# Crystals that contain bismuth compared by density of states at the Fermi level and formation energy

The following 6 crystals that contain bismuth were calculated with PBE, using SIESTA 5.4.2. For each crystal the table shows the density of states at the Fermi level and formation energy.

```
crystal,DOS at the Fermi level (states/eV per atom),formation energy (eV/atom)
Mg2NbBiN4 (I-4m2),0.123,-0.482
Mg2BiSbN4 (I-4m2),0.198,-0.007
Cu2BiBr (P-6m2),0.311,0.123
Cd2BiBr (P-6m2),0.479,-0.181
AuBi4 (P4/nbm),0.550,0.069
NiBi4 (P4/nbm),0.552,0.128
```

Looking at the formation energy column, the largest value is 0.128 eV/atom for NiBi4 and the smallest is -0.482 eV/atom for Mg2NbBiN4. The density of states at the Fermi level and the formation energy tend to go together in this table: a higher density of states at the Fermi level usually comes with a higher formation energy. Compare Cd2BiBr with Mg2BiSbN4. Although Cd2BiBr has the higher density of states at the Fermi level (0.479 states/eV per atom versus 0.198 states/eV per atom), its formation energy of -0.181 eV/atom is lower than the -0.007 eV/atom of Mg2BiSbN4.